**Table of calculated density and mean nearest-neighbour distance: crystals with the zinc-blende structure**

This table gives calculated values, not measured ones: the density and mean nearest-neighbour distance of 11 crystals with the zinc-blende structure, obtained with SevenNet-l3i5+D3(BJ) in SevenNet. The calculations do not produce the mean atomic mass. It comes directly from the chemical formula.

```
crystal  mean atomic mass (u)  density (g/cm³)  mean nearest-neighbour distance (Å)
BeO                        13             3.04                                 1.64
AlN                        20             3.26                                 1.89
BeS                        21             2.45                                 2.08
BP                         21             3.05                                 1.95
AlP                        29             2.38                                 2.36
GaN                        42             6.03                                 1.96
BAs                        43             5.24                                 2.07
AlAs                       51             3.71                                 2.46
AlSb                       74             4.23                                 2.67
GaSb                       96             5.78                                 2.61
HgSe                      140             7.83                                 2.68
```

AlP marks the lower end of the density values with 2.38 g/cm³, and HgSe the upper end with 7.83 g/cm³. In general, the density rises with the mean atomic mass, although not in every case. The tendency does not hold between AlP and AlN: the mean atomic mass is 29 u for AlP and 20 u for AlN, but the density is 2.38 g/cm³ for AlP and 3.26 g/cm³ for AlN, so AlP has the lower density. The lower density of AlP comes from the space its atoms occupy. Each takes 20.2 Å³, compared with 10.4 Å³ in AlN, which outweighs the higher mean atomic mass of AlP. AlSb and GaN also depart from the tendency: AlSb has the higher mean atomic mass (74 u against 42 u), yet its density is lower (4.23 g/cm³ against 6.03 g/cm³). Although AlSb has the heavier atoms, it has the lower density. The reason is the volume per atom: 29.2 Å³ for AlSb against 11.5 Å³ for GaN. The extra room more than offsets the extra mass. Replacing one element by the next heavier one in its group gives no steady trend in the density: AlN 3.26 g/cm³, AlP 2.38 g/cm³, AlAs 3.71 g/cm³, AlSb 4.23 g/cm³.